**Crystals that contain arsenic: Poisson's ratio and mean nearest-neighbour distance**

The table below lists the Poisson's ratio and mean nearest-neighbour distance of 8 crystals that contain arsenic, calculated with PBEsol in VASP 6.6.1. Mean atomic masses are listed for reference. They follow from the formulas rather than from the calculations.

```
crystal,Poisson's ratio,mean atomic mass (u),mean nearest-neighbour distance (Å)
GaAl3As4 (P-43m),0.26,56.29,2.4580
MgAs4 (P2_1/c),0.27,64.80,2.4842
AlIn2SbAs2 (I-4m2),0.29,88.04,2.5984
Li2ZnCdAs2 (P-4m2),0.23,56.92,2.6059
Al3SbAs2 (Cmcm),0.33,58.76,2.6203
Mg6As2PBr3 (R32),0.36,47.20,2.6569
LaScAs2 (P4/mmm),0.25,83.43,2.8963
KSr2AsI2 (P-6m2),0.26,90.51,3.2810
```

Within this table there is no discernible connection between the Poisson's ratio and the mean atomic mass. Of the crystals in the table, Mg6As2PBr3 has the highest Poisson's ratio, at 0.36, and Li2ZnCdAs2 has the lowest, at 0.23.

The calculations leave open whether all of these crystals can be prepared, and some of them exist only as computed structures.